# Results for crystals of space group C2/c: net spin moments per atom

We calculated net spin moments per atom for 6 crystals of space group C2/c. The method was HSE06 and the program was VASP. The results are collected in the table below. The crystal structures were relaxed beforehand with PBE, a different method from the one used for these values. Keep in mind that the mean atomic mass is fixed by the formula. It is not an outcome of the calculations.

| crystal | net moment per atom (μB) | mean atomic mass (u) |
|---|---|---|
| CsFeTe2 | 0.000 | 111.0 |
| RbFeTe2 | 0.000 | 99.1 |
| KFeTe2 | 0.000 | 87.5 |
| KMnS2 | 0.500 | 39.5 |
| CoH2SeO5 | 0.333 | 24.4 |
| FeH2SeO5 | 0.444 | 24.1 |

Of the crystals in the table, 3 contain tellurium. These have a mean net spin moment per atom of 0.000 μB. The other crystals have a mean of 0.426 μB. Compare the columns for mean atomic mass and net spin moment per atom. Where the mean atomic mass is higher, the net spin moment per atom is mostly smaller. The tendency does not hold everywhere. Take KMnS2 and CoH2SeO5. The mean atomic mass of KMnS2 is 39.5 u and that of CoH2SeO5 is 24.4 u, so KMnS2 has the higher mean atomic mass. Even so, the net spin moment per atom of KMnS2 is larger than that of CoH2SeO5, 0.500 μB compared with 0.333 μB.